Below are 8 crystals of space group I-4m2 that contain germanium with their formation energy and density of states near the Fermi level, all computed with PBEsol using Quantum ESPRESSO 7.5.

```
crystal	formation energy (eV/atom)	DOS within 0.2 eV of the Fermi level (states/eV per atom)
ZrSi4Ge5	0.155	0.3
Ge5Sn2Pb3	0.190	0.1
Mo3Ge5Sn2	0.546	0.8
LaCoAuGe2	-0.537	0.6
Si4Ge2SnC3	0.375	0.1
TaSi4Ge5	0.308	0.4
Si5Ge3C2	0.246	0.1
LaCoNiGe2	-0.649	0.7
```

Of all entries, Mo3Ge5Sn2 reaches the highest formation energy, 0.546 eV/atom, while LaCoNiGe2 has the lowest formation energy, -0.649 eV/atom. No consistent trend links density of states near the Fermi level and formation energy in these data.